Calculated density, formation energy and volume per atom are given for 11 crystals of space group Cmmm. The calculations were done with r2SCAN in VASP. The mean atomic mass is not a result of the calculations. It follows from the formula.

| crystal | density (g/cm³) | formation energy (eV/atom) | mean atomic mass (u) | volume per atom (Å³) |
|---|---|---|---|---|
| NbW3Si8 | 8.8 | −0.34 | 72.43 | 13.69 |
| La2YTaO7 | 6.8 | −3.64 | 59.97 | 14.72 |
| TaMo3 | 12.0 | −0.07 | 117.20 | 16.21 |
| In3Ni2Pd | 8.6 | −0.32 | 94.71 | 18.20 |
| In3Ni2Ag | 8.4 | −0.14 | 94.95 | 18.77 |
| Ag9AuBi2 | 11.3 | 0.06 | 132.15 | 19.42 |
| HfTi2Pb3S9 | 5.7 | −1.04 | 78.96 | 23.09 |
| Ge4TeSe3 | 5.8 | −0.09 | 81.88 | 23.25 |
| NaLiTa2Se6 | 6.2 | −0.82 | 86.57 | 23.37 |
| Cd6Te5Se | 7.0 | −0.42 | 115.95 | 27.39 |
| CsSbI4 | 3.8 | −0.93 | 127.05 | 54.80 |

The density ranges from 3.8 g/cm³ for CsSbI4 to 12.0 g/cm³ for TaMo3. On the whole, the density is higher in crystals whose formation energy is higher. The trend is not without exceptions. Against this tendency, the density of Ge4TeSe3 (5.8 g/cm³) is lower than that of NbW3Si8 (8.8 g/cm³), although Ge4TeSe3 has a higher formation energy (−0.09 eV/atom against −0.34 eV/atom).